**Point defects in crystals that contain zinc and their calculated outward shift of the neighbours and maximum shift of a host atom**

The outward shift of the neighbours and maximum shift of a host atom given here for 11 point defects in crystals that contain zinc were obtained by calculation, with PBEsol as the method and VASP 6.6.1 as the code.

```
crystal      crystal structure                                             defect  mean outward shift of neighbours (Å)  max. shift of a host atom (Å)
ZnSnSb2                  I-42d                Zn-on-Sn antisite, cell of 32 atoms                                −0.185                           0.19
ZnHg4Te5                   R3m         Hg vacancy (site 3 of 4), cell of 29 atoms                                −0.312                           0.32
MgZn2Cd3Te6               P3m1         Zn vacancy (site 2 of 2), cell of 35 atoms                                −0.076                           0.44
Mg2Zn4Te3S3               P3m1         Te vacancy (site 3 of 3), cell of 35 atoms                                −0.384                           0.64
ZnAl2Ga2Pt                 R3m                Pt-on-Zn antisite, cell of 24 atoms                                −0.033                           0.06
MgZn5Te2S4                P3m1         Zn vacancy (site 4 of 5), cell of 35 atoms                                −0.249                           0.30
Mg3ZnO4                  Pm-3m         O vacancy (next to 6 Mg), cell of 31 atoms                                 0.018                           0.02
Zn5HgSe6                    Pm         Zn vacancy (site 1 of 5), cell of 23 atoms                                −0.130                           0.23
ZnCu2GeS4                I-42m                       Zn vacancy, cell of 31 atoms                                −0.142                           0.15
MgZn3S4                   P3m1         Zn vacancy (site 1 of 3), cell of 31 atoms                                −0.013                           0.05
Mg2Zn3O5                    Cm  Zn-on-Mg antisite (site 1 of 2), cell of 30 atoms                                 0.009                           0.02
```

Comparing the columns shows that a smaller maximum shift of a host atom mostly accompanies a larger outward shift of the neighbours, even if the pattern has exceptions. Not every pair fits the tendency. The outward shift of the neighbours of the Zn vacancy in MgZn2Cd3Te6 (−0.076 Å) is larger than that of the Zn-on-Sn antisite in ZnSnSb2 (−0.185 Å), but the maximum shift of a host atom of the Zn vacancy in MgZn2Cd3Te6, 0.44 Å, is larger than the 0.19 Å found for the Zn-on-Sn antisite in ZnSnSb2. Looking at the outward shift of the neighbours column, the O vacancy in Mg3ZnO4 stands at the top with 0.018 Å, whereas the Te vacancy in Mg2Zn4Te3S3, at −0.384 Å, has the smallest outward shift of the neighbours of the table.